In the table that follows, each of 12 crystals that contain magnesium is listed with its mean nearest-neighbour distance and Poisson's ratio, as calculated in LAMMPS with MEAM.

| crystal | mean nearest-neighbour distance (Å) | Poisson's ratio |
|---|---|---|
| LiMg (CsCl type) | 2.951 | 0.2204 |
| Li5Mg3 (Cmmm) | 2.932 | 0.2327 |
| Li3Mg5 (Im-3m) | 3.016 | 0.2411 |
| YMg (P-6m2) | 3.269 | 0.2714 |
| LiMg7 (Im-3m) | 3.078 | 0.2779 |
| YMg (CsCl type) | 3.257 | 0.2875 |
| LiMg3 (Fm-3m) | 3.059 | 0.2954 |
| MgAl (WC type) | 3.023 | 0.3001 |
| Mg5Al3 (Amm2) | 2.991 | 0.3091 |
| MgAl7 (P-6m2) | 2.853 | 0.3210 |
| Li7Mg (Im-3m) | 2.996 | 0.3306 |
| Li3Mg (Fm-3m) | 2.979 | 0.3316 |

The mean nearest-neighbour distance is largest for YMg (P-6m2), at 3.269 Å, and smallest for MgAl7, at 2.853 Å. In this set of crystals, knowing the Poisson's ratio tells us little about the mean nearest-neighbour distance.